The table lists the mean nearest-neighbour distance and band gap of 6 crystals of space group Cmmm that contain cadmium, calculated with PBE in GPAW.

| crystal | mean nearest-neighbour distance (Å) | band gap (eV) |
|---|---|---|
| InCd | 3.212 | 0.000 |
| CdSnTe2 | 3.082 | 0.000 |
| MgCd3S4 | 2.694 | 0.239 |
| Zr2InCdNi | 2.684 | 0.000 |
| Ca3CdF8 | 2.382 | 5.061 |
| ZnCdH4 | 1.868 | 0.425 |

On the whole, the mean nearest-neighbour distance fell as the band gap rose, though not in every case. A counterexample was MgCd3S4 compared with Zr2InCdNi. Its band gap of 0.239 eV exceeded the 0.000 eV of Zr2InCdNi, but its mean nearest-neighbour distance of 2.694 Å was larger than the 2.684 Å of Zr2InCdNi.